Here are 12 crystals that contain yttrium, with their minimum direct gaps as calculated with PBEsol using FLEUR. Before these calculations, the crystal structures had been relaxed with r2SCAN. The column for mean atomic mass is the exception here: it is read off the formula, not computed.

```
crystal       structure  minimum direct gap (eV)  mean atomic mass (u)
Y3ScIn2N6          Pmmm                      0.3                    52
Li2YScS4           C2/m                      1.8                    34
YNbO4             P-4m2                      2.1                    41
YTlS2              R-3m                      2.4                    89
YCuO2              R-3m                      2.7                    46
YNbO4              P2_1                      3.0                    41
La2YAl3O9         P-3m1                      3.4                    39
YSF                R-3m                      3.4                    47
LuYAl2O6          P-3m1                      3.9                    41
Cs2NaYBr6         Fm-3m                      4.1                    86
LaYO3              P3m1                      4.3                    55
YOF        half-Heusler                      5.8                    41
```

Looking at minimum direct gap alone, YOF leads with 5.8 eV, and Y3ScIn2N6 trails with 0.3 eV. As for minimum direct gap and mean atomic mass, the table gives no sign that one tracks the other.